For this table we calculated the mean nearest-neighbour distance, density and minimum direct gap of 19 crystals that contain nitrogen, using PBE as implemented in CP2K.

```
crystal            mean nearest-neighbour distance (Å)  density (g/cm³)  minimum direct gap (eV)
AlB2N3 (Cmc2_1)                                 1.6161            3.419                     4.64
Zn4Si3GeN8 (P-4)                                1.8459            5.068                     2.88
Sc2Al3InN6 (C2/m)                               2.1554            4.871                     2.02
HfW2SnN4O4 (Cm)                                 1.9275            7.730                     1.87
ScInN2 (C2)                                     2.2655            6.290                     1.69
ZrHfW2N4O4 (Cm)                                 1.9344            7.489                     1.64
Al2GaInN4 (P-4m2)                               1.9594            5.006                     1.63
Sc3AlN4 (R-3m)                                  2.1940            4.213                     1.51
MoN2 (P6_3/mmc)                                 1.6254            7.162                     1.27
InAlN2 (Pmc2_1)                                 1.9766            5.342                     1.25
YGaN2 (R3m)                                     2.0588            5.075                     1.22
Sc3AlInN5 (Imm2)                                2.1792            5.094                     1.18
Sc4AlIn2N7 (Imm2)                               2.2122            5.458                     1.12
Y2Sc2AlN5 (R3m)                                 2.2762            4.952                     1.11
Sc5Al2N7 (C2/m)                                 2.1253            4.165                     0.98
TaCuN2 (R-3m)                                   1.9320            9.042                     0.90
Sc4InN5 (Immm)                                  2.2417            5.111                     0.81
WN2 (Fd-3m)                                     1.8466            4.536                     0.72
InB2N3 (Cmc2_1)                                 1.6787            5.773                     0.69
```

If you sort by minimum direct gap, AlB2N3 comes out on top with 4.64 eV, while InB2N3 sits at the bottom with 0.69 eV. We see no clear connection between mean nearest-neighbour distance and minimum direct gap across these crystals.

As is usual for PBE, volumes are likely slightly too large and densities slightly too low. Calculations of this kind do not show whether all of these crystals can actually be made, and some of them exist only on paper.